Table of outward shift of the neighbours, maximum shift of a host atom and defect formation energy for point defects in crystals that contain hafnium

For 13 point defects in crystals that contain hafnium, I ran SevenNet-0 calculations in SevenNet and collected the outward shift of the neighbours, maximum shift of a host atom and defect formation energy in the table below.

| crystal | crystal structure | defect | mean outward shift of neighbours (Å) | max. shift of a host atom (Å) | defect formation energy (eV) |
|---|---|---|---|---|---|
| HfCo2Si2 | I4/mmm | Si vacancy, −1.5% biaxial strain in the (001) plane, cell of 24 atoms | -0.151 | 0.2 | 2.8 |
| Hf2TiNbO8 | Pmmm | Ti-on-Hf antisite (site 1 of 2), cell of 36 atoms | -0.091 | 0.2 | 1.2 |
| Hf4Ni4Si3Pb | P-43m | Ni-on-Hf antisite (site 2 of 2), cell of 24 atoms | -0.053 | 0.2 | 2.6 |
| ZrHf2NbO8 | Amm2 | O vacancy (site 4 of 6), cell of 23 atoms | 0.001 | 0.4 | 5.1 |
| ZrHf3Nb2N6 | P3m1 | N vacancy (site 1 of 6), cell of 35 atoms | 0.011 | 0.1 | 3.4 |
| Hf2IrRe | Heusler | Ir-on-Re antisite, cell of 32 atoms | 0.030 | 0.0 | -1.1 |
| HfTa2Nb3N6 | Amm2 | Nb vacancy (site 1 of 3), cell of 23 atoms | 0.031 | 0.1 | 0.6 |
| Hf2TiC3 | P-3m1 | Ti vacancy, cell of 23 atoms | 0.071 | 0.1 | 7.8 |
| HfTa3WC5 | R3m | C vacancy (site 1 of 5), cell of 29 atoms | 0.092 | 0.2 | 1.1 |
| HfSi4GeN8 | I-4 | Si vacancy, cell of 27 atoms | 0.187 | 0.6 | 9.7 |
| Ba3HfTi2O9 | Cm | O vacancy (site 1 of 6), cell of 29 atoms | 0.194 | 0.3 | 5.0 |
| Zr3HfS8 | P1 | Zr vacancy (site 1 of 3), cell of 23 atoms | 0.230 | 1.2 | 6.0 |
| HfTiSi2O8 | I-4m2 | Si vacancy (site 1 of 2), cell of 35 atoms | 0.322 | 1.1 | 12.7 |

The maximum shift of a host atom ranges from 0.0 Å for the Ir-on-Re antisite in Hf2IrRe up to 1.2 Å for the Zr vacancy in Zr3HfS8. There is a tendency for the maximum shift of a host atom to be larger where the defect formation energy is higher. The N vacancy in ZrHf3Nb2N6 and the C vacancy in HfTa3WC5 go against this: the defect formation energy of the N vacancy in ZrHf3Nb2N6 is higher (3.4 eV against 1.1 eV), yet its maximum shift of a host atom is smaller (0.1 Å against 0.2 Å). Only neutral defects are considered, with the pure elements as the source and sink of atoms.